The effective hole mass and Debye temperature of crystals of space group I4_1/amd that contain oxygen

The table below lists the effective hole mass and Debye temperature of 7 crystals of space group I4_1/amd that contain oxygen, which I calculated with PBEsol in VASP.

| crystal | hole mass (mₑ) | elastic Debye temperature (K) |
|---|---|---|
| BSbO4 | 1.71 | 737 |
| TaGaO4 | 0.96 | 492 |
| BaCu2O2 | 0.85 | 251 |
| HfGeO4 | 2.31 | 513 |
| SnO2 | 3.34 | 401 |
| LuPO4 | 2.98 | 491 |
| TiO2 | 1.40 | 572 |

Knowing the effective hole mass of a crystal in this table tells us little about its Debye temperature. At one end of the range in effective hole mass stands SnO2 with 3.34 mₑ, at the other BaCu2O2 with 0.85 mₑ.